Computed change in volume per atom, distance to the site's neighbours and density of states near the Fermi level of selected point defects in crystals that contain magnesium

This table gives the change in volume per atom, distance to the site's neighbours and density of states near the Fermi level of 13 point defects in crystals that contain magnesium, as obtained from PBEsol calculations carried out in VASP 6.6.1.

```
crystal    crystal structure                                         defect  change in volume (%)  mean distance to neighbours (Å)  DOS within 0.4 eV of the Fermi level (states/eV per atom)
MgBC                   P-6m2                                       8.33% Cl                   5.5                           2.1893                                                      0.150
MgCuBi          half-Heusler                     Ge-doped, cell of 24 atoms                  -2.9                           2.5712                                                      0.173
MgNiH2                P4/mmm  25% Zn, +1% biaxial strain in the (001) plane                   5.7                           1.8768                                                      0.178
MgGePb2N4                I-4                     In-doped, cell of 32 atoms                   1.9                           2.1567                                                      0.234
MgZn2               P6_3/mmc                     Au-doped, cell of 36 atoms                  -0.9                           3.0078                                                      0.256
LiMgSb          half-Heusler                     Si-doped, cell of 24 atoms                  -2.0                           2.6787                                                      0.278
MgAg3                 I4/mmm                     Cd-doped, cell of 32 atoms                   0.3                           2.9008                                                      0.282
MgPd5P                P4/mmm                     Cd-doped, cell of 28 atoms                   0.7                           2.8122                                                      0.333
Mg2Hg                   Pnma                     Al-doped, cell of 24 atoms                   0.0                           2.9888                                                      0.346
MgTl               CsCl type                                       6.25% Sn                  -0.3                           3.1267                                                      0.372
Mg                       hcp                                       2.78% Si                  -1.6                           3.0986                                                      0.388
MgAl                    P2/m                                       16.7% Li                  -3.2                           3.0584                                                      0.403
MgSc2Ga2              P4/mbm                     Al-doped, cell of 30 atoms                  -1.1                           2.8295                                                      0.657
```

Of all entries, Al-doped MgSc2Ga2 shows the highest density of states near the Fermi level, at 0.657 states/eV per atom, while MgBC with 8.33% Cl shows the lowest density of states near the Fermi level, at 0.150 states/eV per atom. In most cases, a larger distance to the site's neighbours goes together with a higher density of states near the Fermi level. The trend does not hold for Au-doped MgZn2 and Cd-doped MgPd5P. Although Au-doped MgZn2 has the larger distance to the site's neighbours of the two (3.0078 Å against 2.8122 Å), its density of states near the Fermi level is lower than that of Cd-doped MgPd5P (0.256 states/eV per atom against 0.333 states/eV per atom). The comparison of MgTl with 6.25% Sn with Al-doped MgSc2Ga2 gives a further counterexample. The distance to the site's neighbours is larger for MgTl with 6.25% Sn (3.1267 Å) than for Al-doped MgSc2Ga2 (2.8295 Å), while the density of states near the Fermi level is lower for MgTl with 6.25% Sn (0.372 states/eV per atom) than for Al-doped MgSc2Ga2 (0.657 states/eV per atom). Cd-doped MgPd5P and Al-doped MgSc2Ga2 have nearly the same distance to the site's neighbours (2.8122 Å and 2.8295 Å), but their density of states near the Fermi level differs clearly: 0.333 states/eV per atom for Cd-doped MgPd5P and 0.657 states/eV per atom for Al-doped MgSc2Ga2.